## Crystals of space group Amm2 that contain phosphorus: density and mean nearest-neighbour distance

In this section we turn to 12 crystals of space group Amm2 that contain phosphorus, whose density and mean nearest-neighbour distance were calculated with PBEsol using VASP 6.6.1 and are set out in the table below.

```
crystal,density (g/cm³),mean nearest-neighbour distance (Å)
Sr2Au2BiP,8.6,2.86
Ta2AsP,12.0,2.53
TaNb2P3,8.2,2.52
Hg4SiPbP4,8.3,2.47
BaSrFe4P3Br3,5.1,2.45
ZnIn2SnP4,4.7,2.44
Al2In2AsP3,4.0,2.43
Al3GaAsP3,3.2,2.37
Al2B2SbP3,3.5,2.15
Al4AsPN2,3.3,2.06
Al2GaBP3N,3.2,1.96
Al2B2PN3,3.1,1.77
```

The largest mean nearest-neighbour distance in the table belongs to Sr2Au2BiP and the smallest to Al2B2PN3, the two values being 2.86 Å and 1.77 Å. A tendency can be seen between the two properties, in that a larger mean nearest-neighbour distance usually comes with a higher density. A departure from this tendency is seen for Al3GaAsP3 and Al4AsPN2. Of the two, Al3GaAsP3 has the larger mean nearest-neighbour distance, 2.37 Å compared with 2.06 Å, whereas its density, 3.2 g/cm³, is lower than the 3.3 g/cm³ of Al4AsPN2. A similar mean nearest-neighbour distance does not imply a similar density, as Hg4SiPbP4 and ZnIn2SnP4 show: their mean nearest-neighbour distances of 2.47 Å and 2.44 Å nearly coincide, while their densities are 8.3 g/cm³ and 4.7 g/cm³.